Densities of states near the Fermi level of crystals that contain iridium

In the table below, 10 crystals that contain iridium are listed together with their densities of states near the Fermi level, which were calculated with PBEsol using GPAW 26.7.0. The geometries were taken from an earlier relaxation with PBE. The values of the mean atomic mass follow directly from the chemical formula and are not calculated results.

| crystal | structure | DOS within 0.2 eV of the Fermi level (states/eV per atom) | mean atomic mass (u) |
|---|---|---|---|
| Al2Cu3Ir3 | R-3m | 0.66 | 102.66 |
| Mn3Al3Ir2 | P-6m2 | 0.58 | 78.78 |
| PtIr3Si4 | P4mm | 0.55 | 110.51 |
| IrRuSi4 | R-3m | 0.54 | 67.61 |
| HfNiIr2Si4 | Pm | 0.51 | 91.75 |
| Ir4SiGe | P-6m2 | 0.51 | 144.93 |
| Ir2Si | P6_3/mmc | 0.50 | 137.51 |
| Sr2TiIrS6 | I4/m | 0.44 | 60.77 |
| Al3Ir | P6_3/mmc | 0.24 | 68.29 |
| Pt3IrSi4 | I4mm | 0.16 | 111.22 |

In this set of crystals, the mean atomic mass shows no clear dependence on the density of states near the Fermi level. Although the density of states near the Fermi level of PtIr3Si4 (0.55 states/eV per atom) is close to that of IrRuSi4 (0.54 states/eV per atom), their mean atomic mass differs clearly: 110.51 u against 67.61 u. The lowest density of states near the Fermi level is obtained for Pt3IrSi4, with 0.16 states/eV per atom, and the highest for Al2Cu3Ir3, with 0.66 states/eV per atom.